What follows is a table of 9 crystals of two elements together with their effective hole mass and band gap, each value calculated with mBJ in VASP. The structures used here were relaxed beforehand with r2SCAN, a separate method from the one used for the properties.

| crystal | hole mass (mₑ) | band gap (eV) |
|---|---|---|
| GaAs (zinc blende) | 0.18 | 1.541 |
| Ru2Ge3 (P-4c2) | 0.26 | 0.330 |
| Si11C (C2) | 0.29 | 1.033 |
| AlAs (zinc blende) | 0.31 | 2.177 |
| CdS (P6_3mc) | 0.59 | 2.649 |
| ZnS (P6_3mc) | 0.60 | 3.799 |
| CeO2 (fluorite) | 1.61 | 2.044 |
| Ta2O5 (Pmm2) | 2.12 | 3.428 |
| Ga4Cl7 (R-3m) | 3.48 | 3.650 |

Looking at the band gap column, ZnS stands at the top with 3.799 eV, whereas Ru2Ge3, at 0.330 eV, has the smallest band gap of the table. As a broad tendency, the crystals with a larger band gap are also the ones with a larger effective hole mass, though not in every case. A counterexample appears with CdS and CeO2: with 2.649 eV against 2.044 eV, CdS has the larger band gap, and still its effective hole mass is smaller, at 0.59 mₑ compared with 1.61 mₑ. Likewise, ZnS has a larger band gap than Ta2O5 (3.799 eV against 3.428 eV), and still the effective hole mass of ZnS is smaller, with 0.60 mₑ compared with 2.12 mₑ.